Crystals of three elements: band gaps

For 10 crystals of three elements, PBEsol calculations in VASP 6.6.1 yield the band gaps shown in the table. These calculations use structures previously relaxed with PBE. Unlike the other columns, the mean atomic mass follows from the formula rather than from the calculations.

| crystal | structure | band gap (eV) | mean atomic mass (u) |
|---|---|---|---|
| GaAlAs2 | P-4m2 | 0.750 | 61.6 |
| HfTi3Si4 | Pm | 0.000 | 54.3 |
| ZnCdSb4 | F222 | 0.000 | 110.8 |
| YAlN2 | R3m | 1.717 | 36.0 |
| Al5Sb2P3 | R3m | 0.159 | 47.1 |
| VWSi2 | Pmc2_1 | 0.000 | 72.7 |
| HfTa3Si4 | Pm | 0.000 | 104.2 |
| Ni2AuSn | P4/mmm | 0.000 | 108.3 |
| Na3SbSe4 | I-43m | 0.920 | 63.3 |
| Sr3CaF8 | Pm-3m | 6.574 | 37.9 |

A larger band gap usually goes with a lower mean atomic mass in this set. One exception is Na3SbSe4 compared with HfTi3Si4. Its band gap is larger (0.920 eV against 0.000 eV), while its mean atomic mass is higher (63.3 u against 54.3 u).